Below are 8 crystals that contain gallium with their formation energy and effective electron mass, each calculated in SIESTA using BLYP.

| crystal | structure | formation energy (eV/atom) | electron mass (mₑ) |
|---|---|---|---|
| ScAl2GaN4 | Pm | -1.446 | 0.3 |
| ScGa2BiO6 | R3 | -2.023 | 0.8 |
| LaGa2BiO6 | R3 | -2.035 | 0.7 |
| Al2GaIn3Cu6O12 | P-31m | -1.464 | 0.4 |
| YAl2GaN4 | Pm | -1.313 | 0.3 |
| YAlGa2N4 | Cmm2 | -1.030 | 0.2 |
| AlGa2In3Cu6O12 | P-31m | -1.335 | 0.4 |
| YAl2Ga4InN8 | Cm | -0.839 | 0.2 |

Of all entries, LaGa2BiO6 shows the lowest formation energy, -2.035 eV/atom, and YAl2Ga4InN8 the highest formation energy, -0.839 eV/atom. Sorting by effective electron mass roughly reverses the order by formation energy: the larger the effective electron mass, the lower the formation energy, on the whole. Compare ScGa2BiO6 with LaGa2BiO6: the effective electron mass of ScGa2BiO6 is larger at 0.8 mₑ (against 0.7 mₑ), but its formation energy of -2.023 eV/atom is higher than the -2.035 eV/atom of LaGa2BiO6.